The table below lists the band gaps of 17 crystals of space group P-3m1 that contain oxygen, calculated with r2SCAN in GPAW 26.7.0. I should mention that the geometries were relaxed with PBEsol before these calculations were done. Unlike the other columns, the mean atomic mass was not calculated but taken from the formula.

<table>
<tr><th>crystal</th><th>mean atomic mass (u)</th><th>band gap (eV)</th></tr>
<tr><td>Lu2O3</td><td>79.59</td><td>4.58</td></tr>
<tr><td>LaYO3</td><td>55.16</td><td>4.40</td></tr>
<tr><td>Ba3CaRu2O9</td><td>53.21</td><td>0.00</td></tr>
<tr><td>CdCu2SnO4</td><td>52.78</td><td>0.00</td></tr>
<tr><td>LuGa2InO6</td><td>52.52</td><td>2.26</td></tr>
<tr><td>GaIn2Cu3O6</td><td>48.83</td><td>0.69</td></tr>
<tr><td>ScIn2Cu3O6</td><td>46.77</td><td>0.84</td></tr>
<tr><td>AlIn2Cu3O6</td><td>45.27</td><td>0.83</td></tr>
<tr><td>YGa2InO6</td><td>43.92</td><td>2.53</td></tr>
<tr><td>ScGa2InO6</td><td>39.52</td><td>2.77</td></tr>
<tr><td>AlGa2InO6</td><td>37.72</td><td>2.84</td></tr>
<tr><td>MnCoO2</td><td>36.47</td><td>0.00</td></tr>
<tr><td>AlGaCu2O4</td><td>35.97</td><td>1.68</td></tr>
<tr><td>YAl2InO6</td><td>35.37</td><td>3.33</td></tr>
<tr><td>ScAlCu2O4</td><td>32.88</td><td>2.24</td></tr>
<tr><td>Na2AlGaO4</td><td>25.84</td><td>1.92</td></tr>
<tr><td>K3LiCr2O8</td><td>25.44</td><td>3.16</td></tr>
</table>

Comparing the mean atomic mass with the band gap, there is no clear relation between them for this set of crystals. Compare Ba3CaRu2O9 and LuGa2InO6. Their mean atomic masses are 53.21 u and 52.52 u, nearly equal, but their band gaps are 0.00 eV and 2.26 eV. For the 3 crystals that contain yttrium, the average band gap is 3.42 eV. For all the others it is 1.70 eV.